The table below lists the bulk modulus and electronic permittivity of 9 crystals of space group C2, as calculated with PBEsol in the unnamed code.

| crystal | bulk modulus (GPa) | electronic relative permittivity |
|---|---|---|
| Si3SnO8 | 11 | 2.5 |
| TiSi2GeO8 | 9 | 2.7 |
| Ge3SnO8 | 14 | 3.2 |
| Li2In2SeS3 | 38 | 5.4 |
| Li2Al2TeSe3 | 36 | 5.5 |
| Ge3SnS8 | 19 | 6.1 |
| AlPSe2S2 | 23 | 6.3 |
| AlAgSiTe2Se2 | 36 | 9.0 |
| Al2Ga3InP6 | 82 | 9.9 |

The table shows a broad tendency for the electronic permittivity to follow the bulk modulus: where the bulk modulus is higher, the electronic permittivity is usually higher too. Li2In2SeS3 departs from this tendency. Its bulk modulus is higher than that of AlPSe2S2 (38 GPa against 23 GPa), yet its electronic permittivity is lower (5.4 against 6.3). Of the crystals listed, Al2Ga3InP6 has the highest bulk modulus, at 82 GPa, and TiSi2GeO8 the lowest bulk modulus, at 9 GPa. The mean bulk modulus is 11 GPa among the 3 crystals that contain oxygen and 39 GPa among those that do not.